Worked example: gap between filled and empty levels and maximum atomic spin moment of point defects in crystals that contain oxygen

We start from 11 point defects in crystals that contain oxygen. For each of them the table gives the gap between filled and empty levels and maximum atomic spin moment, calculated at the r2SCAN+D3(BJ) level with the unnamed plane-wave code. Before the calculations, all structures were relaxed with a different method, HSE06.

| crystal | crystal structure | defect | gap between filled and empty levels (eV) | max. spin moment of an atom (μB) |
|---|---|---|---|---|
| LiNbO3 | R3c | Se-doped, cell of 40 atoms | 0.305 | 0.15 |
| CaAl2O4 | P2_1/m | Bi-doped, cell of 28 atoms | 1.284 | 0.19 |
| KZn2BBr2O3 | R32 | As-doped, cell of 36 atoms | 1.148 | 0.25 |
| Cd5S4O | I-4m2 | P-doped, cell of 30 atoms | 0.300 | 0.42 |
| ZnAlNO | Pca2_1 | C-doped, cell of 32 atoms | 0.917 | 0.45 |
| InAgSe2O8 | C2/m | N-doped, cell of 48 atoms | 0.672 | 0.46 |
| TiBi2O5 | Cmc2_1 | P-doped, cell of 32 atoms | 0.906 | 0.47 |
| CaTa4O11 | P6_322 | P-doped, cell of 32 atoms | 1.347 | 0.53 |
| BaTiO3 | R3m | Ge-doped, cell of 35 atoms | 1.153 | 0.67 |
| Y2O3 | Ia-3 | far pair of Au dopants, cell of 40 atoms | 0.685 | 0.88 |
| SrRuTeO6 | P312 | Te interstitial, cell of 28 atoms | 0.350 | 1.23 |

We looked for a link between the gap between filled and empty levels and the maximum atomic spin moment in this table and found none that is clear. Of the crystals in the table, the Te interstitial in SrRuTeO6 has the largest maximum atomic spin moment, 1.23 μB, and Se-doped LiNbO3 has the smallest, 0.15 μB.